Maximum gap near the Fermi level and defect formation energy of point defects in crystals that contain calcium

The maximum gap near the Fermi level and defect formation energy of 8 point defects in crystals that contain calcium are shown below. They were computed with GPAW 26.7.0 at the PBE level.

\begin{tabular}{lrrrr}
\hline
crystal & crystal structure & defect & max. gap near the Fermi level (eV) & defect formation energy (eV) \\
\hline
CsCaF3 & cubic perovskite & Ca-on-Cs antisite, cell of 35 atoms & 5.7 & 1.5 \\
Ca6BiPCl6 & P4/mmm & Cu interstitial, cell of 29 atoms & 1.8 & 2.2 \\
Ca2Ge & I4/mmm & Ca vacancy, +1.5\% biaxial strain in the (001) plane, cell of 23 atoms & 0.4 & 2.7 \\
CaMgC4 & Cm & C vacancy (site 4 of 4), cell of 23 atoms & 0.5 & 2.7 \\
SrCaGe & Pnma & Ge vacancy, cell of 23 atoms & 0.4 & 3.0 \\
CaF2 & fluorite & O interstitial, cell of 25 atoms & 3.5 & 3.4 \\
CaAlF5 & C2/c & F vacancy (site 1 of 3), cell of 27 atoms & 4.9 & 6.5 \\
SrCaC2O6 & Pmc2\_1 & Ca vacancy, cell of 39 atoms & 5.2 & 8.8 \\
\hline
\end{tabular}

These crystals show no clear trend in the maximum gap near the Fermi level with the defect formation energy. The energies refer to neutral defects, with atoms exchanged with the pure elements.